## Table of distance to the site's neighbours and change in volume per atom for silver-doped crystals

The table below lists the distance to the site's neighbours and change in volume per atom of 10 silver-doped crystals. All values were calculated with PET-OMat-S in UPET.

```
crystal	crystal structure	defect	mean distance to neighbours (Å)	change in volume (%)
Ca2AsCl	P3m1	Ag-doped, +1.5% biaxial strain in the (0001) plane, cell of 36 atoms	2.8727	0.25
Pd	fcc	Ag-doped, cell of 27 atoms	2.8020	0.56
Ir	fcc	Ag-doped, cell of 27 atoms	2.7820	0.63
ZnTe	zinc blende	Ag-doped, cell of 32 atoms	2.7732	0.74
BaSi2	Pnma	Ag-doped, cell of 24 atoms	2.6619	-0.03
CaHf2PbO6	Imm2	Ag-doped, cell of 40 atoms	2.6082	0.02
Fe3NiB2	Cmcm	Ag-doped, cell of 24 atoms	2.5779	3.47
ScNi2	cubic Laves	Ag-doped, cell of 24 atoms	2.5378	2.76
HfZn2SnO6	R3	Ag-doped, cell of 40 atoms	2.2179	1.42
SiO2	I-42d	Ag-doped, cell of 24 atoms	2.0261	4.17
```

The distance to the site's neighbours ranged from 2.0261 Å for Ag-doped SiO2 to 2.8727 Å for Ag-doped Ca2AsCl. Crystals with a larger distance to the site's neighbours tended to have a smaller change in volume per atom. This did not hold for Ag-doped Pd and Ag-doped BaSi2. The distance to the site's neighbours of Ag-doped Pd was larger, 2.8020 Å against 2.6619 Å, yet its change in volume per atom was larger, 0.56 % against −0.03 %. A second departure from the tendency appeared for Ag-doped Ir against Ag-doped CaHf2PbO6. The larger distance to the site's neighbours belonged to Ag-doped Ir (2.7820 Å, compared with 2.6082 Å for Ag-doped CaHf2PbO6), but the change in volume per atom we calculated for Ag-doped Ir (0.63 %) is larger than that for Ag-doped CaHf2PbO6 (0.02 %). Ag-doped CaHf2PbO6 (2.6082 Å) and Ag-doped Fe3NiB2 (2.5779 Å) were nearly matched in distance to the site's neighbours, but not in change in volume per atom, where Ag-doped CaHf2PbO6 had 0.02 % and Ag-doped Fe3NiB2 had 3.47 %. For the 3 crystals that contain oxygen, the mean distance to the site's neighbours came to 2.2841 Å, compared with 2.7154 Å for all the others.